# Crystals of space group P4/mmm that contain oxygen: elastic constant C33, shear modulus and minimum optical phonon frequency

The table lists the elastic constant C33, shear modulus and minimum optical phonon frequency of 8 crystals of space group P4/mmm that contain oxygen. All values were calculated with PET-OMat-S in UPET 0.3.1.

```
crystal     C33 (GPa)  shear modulus (GPa)  min. optical phonon at Γ (cm⁻¹)
La3ScAl2O9     331.49                 56.8                          -144.30
Sr2ZrTaO6      329.52                 74.4                            45.48
Sr2MnSnO6      274.73                 88.4                            87.05
LaFeSO2        216.74                 54.0                          -198.02
La2MnAlO6      181.34                 82.3                            57.83
SnPbSeO2       118.71                 45.6                          -137.18
WTeO2           82.29                 55.7                           -71.32
KScFe2O4        63.98                 31.6                          -145.51
```

Among these crystals, Sr2MnSnO6 has the highest minimum optical phonon frequency (87.05 cm⁻¹) and LaFeSO2 the lowest minimum optical phonon frequency (-198.02 cm⁻¹). In most pairs of crystals, the one with the higher minimum optical phonon frequency also has the higher shear modulus. Not every crystal fits. SnPbSeO2 has the higher minimum optical phonon frequency (-137.18 cm⁻¹, against -144.30 cm⁻¹ for La3ScAl2O9) but the lower shear modulus (45.6 GPa, against 56.8 GPa). A negative frequency in this table stands for an imaginary one. It means the structure is not stable in this form.